## Calculated elastic constant C33 and volume per atom of crystals of space group R3m

Calculations with SevenNet 0.13.0 at the SevenNet-l3i5 level yielded the elastic constant C33 and volume per atom reported below for 18 crystals of space group R3m.

| crystal | C33 (GPa) | volume per atom (Å³) |
|---|---|---|
| Ta2Co9Mo | 361.55 | 11.88 |
| Ti3Co8W | 319.34 | 12.18 |
| NbSiC2 | 337.37 | 12.40 |
| Lu2YAlN4 | 345.92 | 12.53 |
| TaNb2Co7Mo3 | 384.80 | 13.20 |
| TaMoSiC | 360.68 | 13.51 |
| Cu2PtRh | 291.23 | 13.67 |
| ZrSnPb2O6 | 176.65 | 14.82 |
| TaNbW5Mo | 361.64 | 16.52 |
| TiZnCS | 64.78 | 17.53 |
| TiAgS2 | 106.33 | 17.61 |
| AlGa2In2P5 | 131.80 | 22.94 |
| Zn5Hg2TeS6 | 105.70 | 23.40 |
| Zn2Hg3Se2S3 | 88.96 | 25.67 |
| BaSrIN | 71.45 | 30.29 |
| RbS3Cl | 22.68 | 32.19 |
| AlGaIn2Sb4 | 58.68 | 33.40 |
| CdPbTe2 | 43.96 | 41.88 |

The volume per atom tends to decrease as the elastic constant C33 increases, so that crystals whose elastic constant C33 is higher mostly show a smaller volume per atom. For TaNbW5Mo and Ti3Co8W the tendency does not hold. With 361.64 GPa, the elastic constant C33 of TaNbW5Mo is higher than the 319.34 GPa of Ti3Co8W, yet its volume per atom, 16.52 Å³, is larger than 12.18 Å³. A further exception concerns Zn5Hg2TeS6 and TiZnCS: although Zn5Hg2TeS6 has the higher elastic constant C33 (105.70 GPa against 64.78 GPa), its volume per atom of 23.40 Å³ is larger than the 17.53 Å³ found for TiZnCS. Averaged over the 3 crystals that contain cobalt, the volume per atom is 12.42 Å³, compared with 21.89 Å³ for the others.